For 14 crystals of space group P4/mmm, the shear modulus, elastic constant C11 and Debye temperature were calculated in CP2K at the rev-vdW-DF2 level and are listed in the table.

\begin{tabular}{lrrr}
\hline
crystal & shear modulus (GPa) & C11 (GPa) & elastic Debye temperature (K) \\
\hline
K3BaSe2I & 10 & 46 & 173 \\
K3BaSe2Cl & 11 & 49 & 198 \\
Pb2TeS & 26 & 78 & 195 \\
Sn2Pb2TeSe2S & 26 & 80 & 212 \\
Cd2TeS & 28 & 93 & 237 \\
Ag3Au & 31 & 169 & 205 \\
Ge2TeSe & 40 & 103 & 293 \\
Ge2TeS & 40 & 107 & 315 \\
HfTaGe2 & 61 & 210 & 292 \\
TiAlC2 & 110 & 381 & 799 \\
ZrTiC2 & 169 & 454 & 783 \\
ZrNbCN & 179 & 466 & 713 \\
TiNbCN & 195 & 541 & 818 \\
HfTaC2 & 220 & 574 & 582 \\
\hline
\end{tabular}

The shear modulus mostly follows the Debye temperature. A crystal whose Debye temperature is higher usually also has a higher shear modulus. The tendency does not hold for TiAlC2 and HfTaC2. With a Debye temperature of 799 K against 582 K, TiAlC2 still has a shear modulus of 110 GPa, which is lower than the 220 GPa of HfTaC2. Across the table the Debye temperature ranges from 173 K for K3BaSe2I to 818 K for TiNbCN.